Calculated mean nearest-neighbour distance, work function, density of states near the Fermi level and surface energy of films that contain nitrogen

Using CP2K with LDA, we computed mean nearest-neighbour distance, work function, density of states near the Fermi level and surface energy for 10 films that contain nitrogen. The values follow.

```
crystal,crystal structure,film,mean nearest-neighbour distance (Å),work function (eV),DOS within 0.2 eV of the Fermi level (states/eV per atom),surface energy (J/m²)
ScTiN2(010),Pmmn,8.8 Å,2.068,2.994,0.2,1.536
Ti5VN6(100),C2/m,18.8 Å,2.032,3.326,0.4,1.572
V2CN(110),P4/mmm,10.3 Å,1.974,4.576,0.7,1.599
ZrN(001),rock salt,13.8 Å,2.209,2.706,0.3,1.791
TiN(001),rock salt,8.5 Å,2.012,3.111,0.5,1.818
Ti4CN(100),I-4m2,6.2 Å,2.017,3.615,0.7,2.263
VMoN2(10-10),P-3m1,4.9 Å,1.998,5.125,0.6,2.659
ZrTiN(100),Pmn2_1,7.9 Å,2.035,3.287,0.8,2.718
Ti2N(001),rutile,4.5 Å,1.937,3.519,1.1,3.163
VN(11-20),WC type,9.5 Å,1.974,4.455,0.5,4.007
```

Of all entries, VMoN2(10-10) has the largest work function, at 5.125 eV, and ZrN(001) the smallest, at 2.706 eV. Broadly, a crystal with a larger mean nearest-neighbour distance has a smaller work function.

An exception: VMoN2(10-10) has the larger mean nearest-neighbour distance (1.998 Å against 1.937 Å for Ti2N(001)) but a larger work function (5.125 eV against 3.519 eV). The 4 crystals that contain vanadium have a mean work function of 4.370 eV, the others one of 3.205 eV.